**Calculated density and formation energy across crystals of space group I4mm that contain germanium**

The density and formation energy of 6 crystals of space group I4mm that contain germanium fill the table below. None of these numbers is measured. Quantum ESPRESSO computes them all with PBE.

| crystal | density (g/cm³) | formation energy (eV/atom) |
|---|---|---|
| Ti2VSi5Ge | 4.686 | -0.33 |
| WGeO5 | 4.817 | -1.70 |
| Ti2GePbO6 | 5.598 | -2.26 |
| MoSiGe | 7.522 | -0.29 |
| VW2Si5Ge | 8.504 | -0.31 |
| Ta3MoSi4Ge4 | 9.403 | -0.27 |

The formation energy ranges from -2.26 eV/atom for Ti2GePbO6 up to -0.27 eV/atom for Ta3MoSi4Ge4. Crystals with a higher density mostly have a higher formation energy as well. Compare Ti2GePbO6 with Ti2VSi5Ge. The density is higher for Ti2GePbO6, 5.598 g/cm³ against 4.686 g/cm³, and still the formation energy of Ti2GePbO6 is lower: -2.26 eV/atom against -0.33 eV/atom. PBE usually gives volumes slightly larger than measured ones, and so densities that are slightly too low.